### Crystals that contain mercury: density of states near the Fermi level and Fermi velocity

For this exercise we computed the density of states near the Fermi level and Fermi velocity of 7 crystals that contain mercury with LDA, using FLEUR, and collected the results in the following table. The structures entering these calculations come from an earlier relaxation with r2SCAN+D3(BJ). The column with the mean atomic mass is derived from the formula and does not come from the calculations.

```
crystal,structure,DOS within 0.2 eV of the Fermi level (states/eV per atom),mean Fermi velocity (×10⁵ m/s),mean atomic mass (u)
HgCl,CsCl type,0.801,4.227,118
HgI,zinc blende,0.798,3.722,164
HgI,rock salt,0.620,6.608,164
HgCl,rock salt,0.576,5.999,118
HgF,rock salt,0.440,5.750,110
HgF,zinc blende,0.398,6.091,110
HgI,CsCl type,0.331,8.634,164
```

The Fermi velocity ranges from 3.722 ×10⁵ m/s for HgI (zinc blende) up to 8.634 ×10⁵ m/s for HgI (CsCl type). As a rule, though not without exceptions, the crystals whose density of states near the Fermi level is higher are those whose Fermi velocity is lower. You can see an exception in HgI (rock salt) and HgF (rock salt): HgI (rock salt) has the higher density of states near the Fermi level of the two, 0.620 states/eV per atom compared with 0.440 states/eV per atom, and still its Fermi velocity (6.608 ×10⁵ m/s) is higher than that of HgF (rock salt) (5.750 ×10⁵ m/s).